The volume per atom, maximum atomic spin moment and density shown here for 9 crystals of space group R-3m come from PBEsol calculations run in Quantum ESPRESSO.

```
crystal,volume per atom (Å³),max. spin moment of an atom (μB),density (g/cm³)
Co3Ge2S2,13.2,0.14,6.96
TiCr4C5,8.6,1.22,6.11
NaVS2,17.5,1.68,3.28
Co3Cu,10.6,1.70,9.40
CrFe3,10.9,2.08,8.36
CrAuO2,11.8,2.38,9.92
MnFeCo3Ni3,10.6,2.78,9.05
FePd,13.3,2.94,10.11
MnFeCo3Pt3,12.8,3.03,14.21
```

- There is a general tendency here: the density is mostly higher where the maximum atomic spin moment is larger.
- NaVS2 doesn't follow this tendency: its maximum atomic spin moment is larger than that of Co3Ge2S2 (1.68 μB against 0.14 μB), yet its density is lower (3.28 g/cm³ against 6.96 g/cm³).
- NaVS2 and Co3Cu nearly match in maximum atomic spin moment (1.68 μB and 1.70 μB), while their values of density, 3.28 g/cm³ and 9.40 g/cm³, are clearly apart.
- For the 4 crystals that contain iron, the mean density comes to 10.43 g/cm³. The remaining crystals average 7.13 g/cm³.